Results for films with (0001) faces that contain tin: mean nearest-neighbour distance and surface energy

Calculations with SevenNet-l3i5 in SevenNet gave the mean nearest-neighbour distance and surface energy listed here for 7 films with (0001) faces that contain tin.

```
crystal       crystal structure    film  mean nearest-neighbour distance (Å)  surface energy (J/m²)
SnO2(0001)               P3_221  10.6 Å                                 1.96                   0.50
ZnSnO3(0001)                R-3   9.4 Å                                 2.00                   0.33
MgSnO3(0001)                R-3   9.4 Å                                 2.01                   0.85
Ni3Sn(0001)            P6_3/mmc   4.3 Å                                 2.54                   1.21
Cu3Sn(0001)            P6_3/mmc   4.3 Å                                 2.61                   0.83
Mn3Sn(0001)            P6_3/mmc   8.6 Å                                 2.72                   1.25
Ti3Sn(0001)            P6_3/mmc   9.4 Å                                 2.82                   1.10
```

- Crystals with a higher surface energy mostly had a larger mean nearest-neighbour distance as well.
- A counterexample was SnO2(0001) compared with ZnSnO3(0001). Its surface energy of 0.50 J/m² exceeded the 0.33 J/m² of ZnSnO3(0001), but its mean nearest-neighbour distance of 1.96 Å was smaller than the 2.00 Å of ZnSnO3(0001).
- Ti3Sn(0001) had the largest mean nearest-neighbour distance, 2.82 Å, and SnO2(0001) the smallest, 1.96 Å.